This exercise uses 8 crystals that contain potassium. Their formation energy, density and band gap come from calculations with PBEsol in VASP 6.6.1.

| crystal | structure | formation energy (eV/atom) | density (g/cm³) | band gap (eV) |
|---|---|---|---|---|
| KH | rock salt | -0.22 | 1.514 | 3.248 |
| K2Ge2Br3Cl3 | P-4m2 | -1.23 | 3.190 | 0.290 |
| KTiPBr2 | P-6m2 | -1.09 | 3.329 | 0.000 |
| K3SbO4 | P2/c | -1.63 | 3.884 | 2.000 |
| K2PtC2 | P-3m1 | -0.04 | 4.213 | 0.861 |
| K2AgBiI6 | Fm-3m | -0.93 | 4.580 | 0.592 |
| KAl2TlF8 | Cmmm | -3.18 | 4.629 | 4.984 |
| K2WSnO6 | P4/mmm | -1.99 | 6.161 | 0.000 |

Is the density related to the band gap here? The table shows no clear link.